### Table of minimum direct gap and surface energy for films that contain titanium

Calculated with r2SCAN in VASP, the minimum direct gap and surface energy of 18 films that contain titanium are collected in the table below.

```
crystal,crystal structure,film,minimum direct gap (eV),surface energy (J/m²)
Li2TiO3(010),C2/c,8.6 Å,2.6,2.3
Ti2Pt2SiGe(11-20),R3m,10.4 Å,0.2,2.2
TiCoSb(110),half-Heusler,8.3 Å,0.4,1.9
Ti2N2O(010),Cc,5.1 Å,1.9,1.5
TiSiO4(010),Pmc2_1,15.3 Å,3.5,1.4
TiCoBi(110),half-Heusler,4.2 Å,0.5,1.4
TiGeO4(010),Cmmm,9.8 Å,1.2,1.3
CaTiO3(001),Pnma,10.7 Å,3.1,1.2
Zr2HfTiO8(010),Cmmm,10.3 Å,2.1,1.1
Sr2TiSnO6(100),P4/mbm,5.7 Å,3.3,1.1
Sr2ZrTiO6(100),I4/m,5.6 Å,4.1,1.1
ZrHfTi2O8(010),Imm2,10.1 Å,2.2,1.0
KLaTiO4(100),P4/nmm,5.7 Å,3.0,1.0
ThTi2O6(010),C2/m,7.6 Å,3.6,1.0
HfTiO4(100),Pmma,7.8 Å,3.2,1.0
TiWO5(100),Pmn2_1,5.7 Å,2.6,0.7
ZrTiO4(010),P2_1/m,5.8 Å,4.5,0.4
Li2TiF6(001),P4_2/mnm,13.6 Å,5.2,0.3
```

Of all entries, Li2TiF6(001) has the largest minimum direct gap, at 5.2 eV, and Ti2Pt2SiGe(11-20) the smallest, at 0.2 eV. Crystals with a higher surface energy mostly have a smaller minimum direct gap. Not every pair follows this. For TiSiO4(010), the surface energy is higher than for ZrHfTi2O8(010) (1.4 J/m² against 1.0 J/m²), but the minimum direct gap is larger (3.5 eV against 2.2 eV). Minimum direct gap averages 2.9 eV among the 14 crystals that contain oxygen and 1.6 eV among the others.